Here are 11 crystals that contain zinc. The columns show elastic constant C13, density and elastic constant C44. These are calculated values. The method is PET-OMat-S, and the program is UPET 0.3.1.

| crystal | structure | C13 (GPa) | density (g/cm³) | C44 (GPa) |
|---|---|---|---|---|
| ZnRhP2 | R3m | 63.06 | 5.006 | 1.6 |
| Zn5CuTe6 | P3m1 | 22.43 | 5.539 | 14.2 |
| Mg5Zn3Se7S | R3m | 30.41 | 3.719 | 15.7 |
| Zn3HgTe3S | P3m1 | 27.87 | 5.834 | 16.6 |
| Zn4Hg2SeS5 | P3m1 | 37.81 | 5.461 | 18.3 |
| Sr2Zn5Ag5 | P6mm | 44.10 | 6.920 | 23.9 |
| LaMg2Zn2 | I4/mmm | 32.95 | 4.563 | 31.7 |
| ZnPdO2 | R-3m | 97.52 | 7.067 | 43.3 |
| Zn3Pt3Sn2 | P-6m2 | 105.05 | 12.221 | 43.9 |
| Zn4CdO5 | I-4m2 | 107.01 | 5.702 | 49.3 |
| ZnGa6SiN8 | P-42m | 124.60 | 5.635 | 143.7 |

ZnGa6SiN8 has the highest elastic constant C13 in the table, at 124.60 GPa. Zn5CuTe6 has the lowest, at 22.43 GPa. Compare the elastic constant C13 with the elastic constant C44. Crystals with a higher elastic constant C13 mostly have a higher elastic constant C44 too. This is a tendency, not a rule. Not every pair fits. ZnRhP2 has the higher elastic constant C13, 63.06 GPa compared with 27.87 GPa for Zn3HgTe3S. Its elastic constant C44, 1.6 GPa, is lower than the 16.6 GPa of Zn3HgTe3S. Group the crystals by whether they contain sulfur. The 3 that do average 32.03 GPa in elastic constant C13. The others average 74.59 GPa.